# A comparison of change in volume per atom and distance to the site's neighbours in point defects in crystals that contain germanium

In the following table, 9 point defects in crystals that contain germanium are compared by their change in volume per atom and distance to the site's neighbours. These values come from calculations with PBEsol in GPAW 26.7.0.

```
crystal      crystal structure                                              defect  change in volume (%)  mean distance to neighbours (Å)
Si5Ge3                      Pm                                              10% As                   0.8                           2.4740
Si3Ge3Sn2                 P3m1  8.33% Al, −1.5% biaxial strain in the (0001) plane                   0.5                           2.4854
Pd6SiGe2                   P-6                                              25% Ga                   0.1                           2.4455
Si4Ge7Sn                  P3m1                          As-doped, cell of 36 atoms                   1.0                           2.5207
SiGe15                    P3m1                                            2.22% Bi                   1.9                           2.7124
Ti3Co3SiGe2              P-62m                                              25% As                  -0.2                           2.5059
Ge3Sn                    P-4m2                                            16.7% Al                   0.7                           2.5104
Ge                    P6_3/mmc                                            3.12% In                   1.1                           2.5553
Si3Ge                       Pm                          In-doped, cell of 24 atoms                   1.8                           2.5283
```

When the crystals are compared, those with a larger change in volume per atom usually also show a larger distance to the site's neighbours, though there may be exceptions. Si5Ge3 with 10% As departs from this tendency: its change in volume per atom is larger than that of Ti3Co3SiGe2 with 25% As (0.8 % against -0.2 %), yet its distance to the site's neighbours is smaller (2.4740 Å against 2.5059 Å). Looking at the distance to the site's neighbours, the two ends of the range are SiGe15 with 2.22% Bi with 2.7124 Å and Pd6SiGe2 with 25% Ga with 2.4455 Å.